# Formation energy and band gap of crystals of space group R-3c

Calculations with PBEsol in Quantum ESPRESSO were carried out for 15 crystals of space group R-3c. The table lists the resulting formation energy and band gap. No calculation was needed for the mean atomic mass, which followed from the formula.

```
crystal    formation energy (eV/atom)  mean atomic mass (u)  band gap (eV)
ScBO3                           -3.11                    21          4.267
Sc2O3                           -3.63                    28          4.210
LiMoO3                          -2.12                    30          0.000
Ca4ZrO6                         -3.10                    32          3.515
Al5Co                           -0.07                    32          0.000
Sr4ZrO6                         -3.03                    49          3.610
LaCoO3                          -2.34                    49          0.000
AgNbO3                          -1.89                    50          1.115
NaSr3IrO6                       -2.18                    52          0.000
Ba4ZrO6                         -2.92                    67          3.165
Mn2FeTe3                         0.04                    91          0.000
Bi2O3                           -1.20                    93          1.973
CuAu2Sn3                        -0.16                   136          0.000
Au2PdSn3                        -0.33                   143          0.000
Au2I3                           -0.08                   155          0.000
```

The upper end of the formation energy range was 0.04 eV/atom, for Mn2FeTe3. The lower end was -3.63 eV/atom, for Sc2O3. In most cases, the crystals with the higher formation energy showed the smaller band gap. Bi2O3 and LaCoO3 went against this trend. Bi2O3 had the higher formation energy of the two (-1.20 eV/atom against -2.34 eV/atom), yet its band gap was larger: 1.973 eV against 0.000 eV. Down the series Ca4ZrO6 -3.10 eV/atom, Sr4ZrO6 -3.03 eV/atom, Ba4ZrO6 -2.92 eV/atom, only one element changed, and the formation energy went up with each step. Of the entries, 10 contain oxygen. Their mean formation energy was -2.55 eV/atom, against -0.12 eV/atom for the others.